## Calculated values of change in volume per atom and density of states near the Fermi level for point defects in crystals that contain gallium

The change in volume per atom and density of states near the Fermi level of 10 point defects in crystals that contain gallium are listed in the table below. All values were calculated with PBEsol in VASP.

\begin{tabular}{lrrrr}
\hline
crystal & crystal structure & defect & change in volume (\%) & DOS within 0.4 eV of the Fermi level (states/eV per atom) \\
\hline
AlGaPN & Pmm2 & 12.5\% O & -2.7 & 0.1 \\
Ga4SiPb & R3m & 6.25\% Sn & 1.6 & 0.4 \\
Ga3SbAsP & P3m1 & 25\% Te & 1.2 & 0.2 \\
AlGaSbP & R3m & 14.3\% Ge & -2.1 & 0.1 \\
GaInTe2 & R-3m & Pb-doped, cell of 28 atoms & 1.3 & 0.4 \\
GaCuSn2O6 & R3 & Hg-doped, cell of 40 atoms & 2.0 & 0.6 \\
GaInSbP & P3m1 & 25\% Si & -0.9 & 0.2 \\
GaPd5As & P4/mmm & Ge-doped, cell of 28 atoms & 0.2 & 0.2 \\
GaW3N & Pm-3m & 25\% S & 5.9 & 0.4 \\
Hf2GaSb3 & P-4m2 & Ge-doped, cell of 24 atoms & 0.1 & 0.4 \\
\hline
\end{tabular}

In most cases, the change in volume per atom is larger where the density of states near the Fermi level is higher. The tendency does not hold for Ge-doped Hf2GaSb3 and Ga3SbAsP with 25% Te. With a density of states near the Fermi level of 0.4 states/eV per atom, Ge-doped Hf2GaSb3 exceeds Ga3SbAsP with 25% Te (0.2 states/eV per atom), but its change in volume per atom, 0.1 %, is smaller than that of Ga3SbAsP with 25% Te, 1.2 %. Values of the change in volume per atom range from -2.7 % for AlGaPN with 12.5% O to 5.9 % for GaW3N with 25% S. Averaged over the 4 crystals that contain phosphorus, the change in volume per atom is -1.1 %. For the other crystals, the average is 1.9 %.